For each of 8 crystals of space group I-42d, the table gives the formation energy and band gap as calculated with r2SCAN+D3(BJ)-ATM in the unnamed code.

```
crystal	formation energy (eV/atom)	band gap (eV)
CdGeAs2	-0.1393	0.2
InCuTe2	-0.3437	0.5
AgGaS2	-0.6864	1.6
LiInTe2	-0.7684	2.0
AgPN2	-0.2052	2.4
LiGaSe2	-1.0586	2.8
MgGeN2	-0.7451	3.2
TiSi3O8	-3.0383	4.7
```

Of the crystals listed, TiSi3O8 has the largest band gap (4.7 eV) and CdGeAs2 the smallest band gap (0.2 eV). On the whole, a higher formation energy goes with a smaller band gap. AgPN2 is an exception: its formation energy is higher than that of AgGaS2 (-0.2052 eV/atom against -0.6864 eV/atom), yet its band gap is larger (2.4 eV against 1.6 eV).